For 9 crystals that contain chlorine I give here the density and band gap. The values come from my own calculations with PBE+D3, run in CP2K. Of the quantities listed, only the mean atomic mass is not a calculated value, because it is given by the formula.

```
crystal	structure	density (g/cm³)	mean atomic mass (u)	band gap (eV)
KClO4	F-43m	2.2	23	4.83
CsRbBrCl	P4/mmm	3.1	83	4.28
MgCl2	rutile	2.3	32	4.16
NaInCl4	C2/m	3.0	47	3.03
CsPbBrCl2	P4/mmm	4.2	98	1.67
InAuCl4	C2/m	4.7	76	0.75
Cs4As3Cl3	Cm	3.3	86	0.36
Cu3SbP2Cl2	Fmm2	4.5	56	0.00
MgCuPCl	P4/mmm	3.6	39	0.00
```

I see a general tendency for the band gap to be smaller in crystals whose density is higher. The tendency does not hold for InAuCl4 and MgCuPCl: with 4.7 g/cm³ the density of InAuCl4 is higher than the 3.6 g/cm³ of MgCuPCl, while the band gap of InAuCl4, 0.75 eV, is larger than that of MgCuPCl, 0.00 eV. The highest density in the table belongs to InAuCl4 (4.7 g/cm³), the lowest to KClO4 (2.2 g/cm³).